Using VASP at the rev-vdW-DF2 level, the outward shift of the neighbours and maximum shift of a host atom were worked out for 14 molybdenum vacancies, as the table shows.

| crystal | crystal structure | defect | mean outward shift of neighbours (Å) | max. shift of a host atom (Å) |
|---|---|---|---|---|
| Mo2Se3S | Imm2 | Mo vacancy (next to 4 S and 2 Se), cell of 23 atoms | 0.00 | 0.069 |
| MoTeS | P3m1 | Mo vacancy (site 4 of 4), cell of 35 atoms | -0.08 | 0.109 |
| MoS2 | P6_3/mmc | Mo vacancy, cell of 23 atoms | -0.01 | 0.030 |
| WMoS4 | P-6m2 | Mo vacancy, cell of 23 atoms | -0.01 | 0.034 |
| WMoTe2S2 | P3m1 | Mo vacancy (next to 3 S and 3 Te), cell of 35 atoms | 0.00 | 0.246 |
| MoTe2 | P6_3/mmc | Mo vacancy, cell of 23 atoms | -0.07 | 0.083 |
| WMoSe2S2 | P3m1 | Mo vacancy, cell of 23 atoms | -0.03 | 0.114 |
| Mo2TeSe2S | P3m1 | Mo vacancy (next to 3 S and 3 Se), cell of 23 atoms | 0.01 | 0.127 |
| VMoSe2S2 | P3m1 | Mo vacancy, cell of 23 atoms | -0.02 | 0.099 |
| WMo3Te7S | P3m1 | Mo vacancy (site 3 of 3), cell of 35 atoms | -0.08 | 0.103 |
| WMoO6 | Pm | Mo vacancy, cell of 31 atoms | -0.30 | 1.494 |
| WMo3Te6Se2 | P3m1 | Mo vacancy (site 2 of 3), cell of 35 atoms | 0.00 | 0.210 |
| W2Mo2Se7S | P3m1 | Mo vacancy (next to 6 Se), cell of 35 atoms | -0.02 | 0.026 |
| Mo4Te3Se2S3 | Cm | Mo vacancy (next to 2 S, 2 Se and 2 Te), cell of 23 atoms | -0.02 | 0.422 |

There was no obvious pattern connecting the maximum shift of a host atom to the outward shift of the neighbours in this set.